The following table gives Fermi velocity and density of states near the Fermi level for 19 crystals with the fcc structure. The values were obtained with LDA, as implemented in FLEUR MaX-R8.1. The geometries were taken from an earlier relaxation with PBEsol.

| crystal | mean Fermi velocity (×10⁵ m/s) | DOS within 0.2 eV of the Fermi level (states/eV per atom) |
|---|---|---|
| Hf | 4.8 | 1.44 |
| Nb | 5.1 | 1.52 |
| Y | 3.7 | 1.45 |
| Nd | 0.9 | 8.90 |
| Sc | 2.8 | 1.81 |
| Lu | 3.7 | 1.34 |
| W | 5.1 | 1.24 |
| K | 8.0 | 0.76 |
| Rh | 6.3 | 1.25 |
| Mo | 5.6 | 1.23 |
| Cu | 10.9 | 0.30 |
| Ru | 7.0 | 1.05 |
| Pb | 14.2 | 0.49 |
| Au | 13.3 | 0.29 |
| La | 4.6 | 1.80 |
| Ta | 5.7 | 1.23 |
| Zr | 5.1 | 1.43 |
| Mn | 4.2 | 1.44 |
| Re | 7.5 | 0.85 |

As a tendency, the density of states near the Fermi level is lower for the crystals with a higher Fermi velocity. Nb and Lu run against this tendency. The Fermi velocity is 5.1 ×10⁵ m/s for Nb and 3.7 ×10⁵ m/s for Lu, but the density of states near the Fermi level of Nb, 1.52 states/eV per atom, is higher than that of Lu, 1.34 states/eV per atom. Pb shows the highest Fermi velocity in the table, 14.2 ×10⁵ m/s, while Nd shows the lowest, 0.9 ×10⁵ m/s.